Calculations with LDA in Quantum ESPRESSO supplied the band gaps of the 9 crystals of space group P-3m1 shown in the table. Before these calculations, the structures had been relaxed using PBE+D3(BJ). The column for mean atomic mass reflects only the formula of each crystal, not any calculated property.

| crystal | band gap (eV) | mean atomic mass (u) |
|---|---|---|
| HfSn4S10 | 0.901 | 64.9 |
| ZrSn4S10 | 0.765 | 59.1 |
| In2SeS | 0.331 | 85.2 |
| TiSn4S10 | 0.322 | 56.2 |
| HfSnSe4 | 0.151 | 102.2 |
| ReWS4 | 0.000 | 83.0 |
| NbTeS | 0.000 | 84.2 |
| HfTiSe4 | 0.000 | 90.4 |
| VSeS | 0.000 | 54.0 |

The table shows no clear relation between the band gap and the mean atomic mass. Of the entries, 4 contain tin. Their band gap averages 0.535 eV, against 0.066 eV for the others.

Measured band gaps are usually larger than those obtained with LDA.